For each of 6 crystals with the antifluorite structure that contain phosphorus, we calculated the volume per atom and Fermi velocity with r2SCAN, using VASP 6.6.1, and the results are collected in the table below.

| crystal | volume per atom (Å³) | mean Fermi velocity (×10⁵ m/s) |
|---|---|---|
| Ir2P | 14.30 | 11.0 |
| Rh2P | 13.97 | 9.0 |
| Co2P | 11.09 | 5.6 |
| Ru2P | 13.96 | 5.0 |
| Ni2P | 11.73 | 4.8 |
| Pt2P | 15.61 | 4.3 |

The Fermi velocity and the volume per atom seem to vary independently in this set of crystals, with no clear pattern linking them. Compare Co2P 11.09 Å³, Rh2P 13.97 Å³, Ir2P 14.30 Å³. These crystals differ in one element only, taken from successive periods of the same group, and each step down brings a rise in volume per atom.